We consider 12 point defects in crystals that contain zirconium. Their substitution energy and density of states near the Fermi level were calculated at the PBE level with VASP and are listed in the table.

| crystal | crystal structure | defect | substitution energy (eV) | DOS within 0.4 eV of the Fermi level (states/eV per atom) |
|---|---|---|---|---|
| ZrHfAl4C5 | R3m | Ge-doped, cell of 33 atoms | 0.62 | 0.1 |
| ZrHf3C4 | R-3m | Ta-doped, cell of 32 atoms | 0.34 | 0.2 |
| ZrSi2 | Cmcm | Zn-doped, +1.2% biaxial strain in the (001) plane, cell of 30 atoms | 0.29 | 0.2 |
| ZrHfTi2Si8 | Cm | Ta-doped, cell of 24 atoms | 0.85 | 0.3 |
| Zr3VN4 | Pm-3m | Ta-doped, cell of 32 atoms | 0.17 | 0.3 |
| ZrHf3Nb2N6 | P3m1 | P-doped, cell of 36 atoms | 2.69 | 0.4 |
| ZrHfTiN3 | P3m1 | As-doped, cell of 24 atoms | 5.26 | 0.4 |
| ZrHf2TiN4 | P2/m | Nb-doped, cell of 32 atoms | 1.12 | 0.4 |
| ZrTiSi2 | Pmn2_1 | Ge-doped, cell of 32 atoms | 0.36 | 0.4 |
| Zr3TiN4 | P4/mmm | Pb-doped, +0.75% biaxial strain in the (001) plane, cell of 32 atoms | 7.04 | 0.4 |
| ZrTiN2 | R-3m | O-doped, cell of 28 atoms | -1.73 | 0.4 |
| ZrWC | P3m1 | Hf-doped, cell of 27 atoms | -0.20 | 0.5 |

The data give no clear sign that the substitution energy depends on the density of states near the Fermi level. The values of the substitution energy span a range between O-doped ZrTiN2, at -1.73 eV, and Pb-doped Zr3TiN4, at 7.04 eV.